The following table collects calculated values of the band gap and mean nearest-neighbour distance for 10 films that contain indium. Each value was obtained with PBEsol+D3(BJ), as implemented in SIESTA.

```
crystal        crystal structure                    film  band gap (eV)  mean nearest-neighbour distance (Å)
In2O3(0001)                 R-3c                   7.2 Å          1.734                                 2.08
In2SbN(110)                    –   9 Å, N at the surface          0.000                                 2.39
AlInP2(11-20)                R3m                   6.1 Å          0.525                                 2.40
In2S3(11-20)                R-3c                   9.9 Å          0.542                                 2.53
In3SbP2(010)                Imm2                   6.4 Å          0.000                                 2.60
In2SbP(110)                    –   9 Å, P at the surface          0.607                                 2.64
In2SbAs(110)                   –  9 Å, As at the surface          0.735                                 2.71
In2PBr(100)               Pmn2_1                   6.2 Å          0.294                                 2.72
AlIn2Sb3(100)              I-4m2                   9.2 Å          0.695                                 2.74
InSb(110)                      –  9 Å, Sb at the surface          0.786                                 2.82
```

There is no discernible relation between the band gap and the mean nearest-neighbour distance in these data.